The minimum optical phonon frequency, maximum zone-centre phonon frequency without LO shift and Fermi velocity tabulated here were calculated for 11 crystals of three elements. The calculations used PBEsol and were run in GPAW 26.7.0.

| crystal | min. optical phonon at Γ (cm⁻¹) | max. phonon at Γ, no LO shift (cm⁻¹) | mean Fermi velocity (×10⁵ m/s) |
|---|---|---|---|
| GaCu2Ag (F-43m) | 130.72 | 190.2 | 12.11 |
| TaNbC2 (P4/mmm) | 183.42 | 624.0 | 8.66 |
| HgPbS2 (P4/mmm) | 32.54 | 192.9 | 7.24 |
| GaAlAs2 (P-3m1) | 105.23 | 261.1 | 7.17 |
| AlNiCu (Imm2) | 181.70 | 313.0 | 6.25 |
| VAlOs2 (Heusler) | 195.23 | 357.0 | 3.66 |
| TiCrSi2 (Imm2) | 165.77 | 473.1 | 3.33 |
| TaNbC2 (Imm2) | 124.29 | 555.7 | 3.27 |
| TaCo2Rh (P4/mmm) | 138.35 | 257.1 | 3.04 |
| NiPt2Ru (Heusler) | 106.89 | 189.2 | 2.66 |
| ZrWC (P3m1) | 131.77 | 629.4 | 2.09 |

- Within this set, knowing the maximum zone-centre phonon frequency without LO shift of a crystal says little about its Fermi velocity.
- In terms of Fermi velocity, GaCu2Ag (12.11 ×10⁵ m/s) and ZrWC (2.09 ×10⁵ m/s) mark the two ends of the range.
- The Fermi velocities of HgPbS2 and NiPt2Ru, at 7.24 ×10⁵ m/s and 2.66 ×10⁵ m/s, are well apart, even though their maximum zone-centre phonon frequencies without LO shift are nearly equal at 192.9 cm⁻¹ and 189.2 cm⁻¹.